Listed below are the mean nearest-neighbour distance and density of 17 crystals that contain cobalt, as calculated using EAM and the LAMMPS code.

| crystal | structure | mean nearest-neighbour distance (Å) | density (g/cm³) |
|---|---|---|---|
| CoCuAg | P2_1/m | 2.5686 | 9.3 |
| CoAg | P3m1 | 2.5898 | 9.7 |
| Co2Pd | C2/c | 2.5661 | 9.9 |
| Co3Pd | P4/mmm | 2.5209 | 9.6 |
| Fe2CoNi2 | R-3m | 2.5055 | 8.6 |
| CoCu | C2/m | 2.5119 | 8.9 |
| Co2CuAg | Cm | 2.5629 | 9.2 |
| Co3Ni | P-6m2 | 2.4544 | 8.9 |
| Co6NiPt | Pmm2 | 2.4924 | 11.1 |
| Fe2Co2Pd3 | I4mm | 2.5545 | 10.1 |
| CoNiCu2 | Imm2 | 2.5146 | 8.8 |
| Co3PdPt2 | P4/mmm | 2.6143 | 14.4 |
| Al4CoNi3 | R-3m | 2.4416 | 6.2 |
| Fe3Co4Ni5 | Pmm2 | 2.5050 | 8.6 |
| CoCu | P4/mmm | 2.5161 | 8.9 |
| Co2Cu3 | R-3m | 2.5173 | 8.9 |
| CoCu2 | fluorite | 2.4010 | 7.2 |

Among the crystals considered, Co3PdPt2 has the largest mean nearest-neighbour distance (2.6143 Å) and CoCu2 the smallest (2.4010 Å). For most of the crystals, a higher density goes together with a larger mean nearest-neighbour distance. Not all crystals follow this pattern. The density is higher for Co6NiPt (11.1 g/cm³) than for Co2CuAg (9.2 g/cm³), whereas the mean nearest-neighbour distance of Co6NiPt (2.4924 Å) is smaller than that of Co2CuAg (2.5629 Å).